For 15 crystals that contain oxygen, the formation energy and band gap given here come from PBEsol calculations run in VASP. Values of mean atomic mass come from the chemical formula rather than from the calculations. Calculations with PBEsol usually underestimate band gaps compared with measurement. Calculations of this kind do not show whether all of these crystals can be made. Some of them exist only on paper.

```
crystal        structure  mean atomic mass (u)  formation energy (eV/atom)  band gap (eV)
Ga2In2GeO8          C2/m                    44                       -1.79           1.52
ZrHfGe2O8           Amm2                    45                       -2.45           1.05
Eu2MgO3             Immm                    63                       -2.74           0.00
HfTiO2              P321                    65                       -2.75           0.00
Ba2CaTi4PbO12       Fmm2                    45                       -3.03           2.22
ZrTiO4                Pc                    34                       -3.35           2.85
ScInO3            Pmn2_1                    42                       -2.48           2.29
HfTi2Si3O12           P1                    31                       -3.00           4.15
TeSeO6               R-3                    38                       -0.63           1.01
Sr2NbBiO6           I4/m                    57                       -2.56           2.11
Mg3Co5O8            P3m1                    31                       -1.39           0.00
Ba2Ca2Zn3HgO8     P4/mmm                    55                       -1.96           0.00
SrCaZr2O6           Amm2                    41                       -3.32           3.51
BaCaPdO3            C2/c                    55                       -2.08           0.00
CaMgTi2O6          I-42m                    26                       -3.06           2.31
```

Where the band gap is larger, the formation energy is mostly lower. Ga2In2GeO8 and Eu2MgO3 go against this tendency: Ga2In2GeO8 has the larger band gap (1.52 eV against 0.00 eV), yet its formation energy is higher (-1.79 eV/atom against -2.74 eV/atom). Another counterexample comes from ZrHfGe2O8, whose band gap (1.05 eV) is larger than that of HfTiO2 (0.00 eV). Its formation energy, however, is higher, at -2.45 eV/atom versus -2.75 eV/atom for HfTiO2. Averaged over the 5 crystals that contain titanium, the formation energy is -3.04 eV/atom, compared with -2.14 eV/atom for the rest. TeSeO6 has the highest formation energy in the table (-0.63 eV/atom), and ZrTiO4 has the lowest formation energy (-3.35 eV/atom).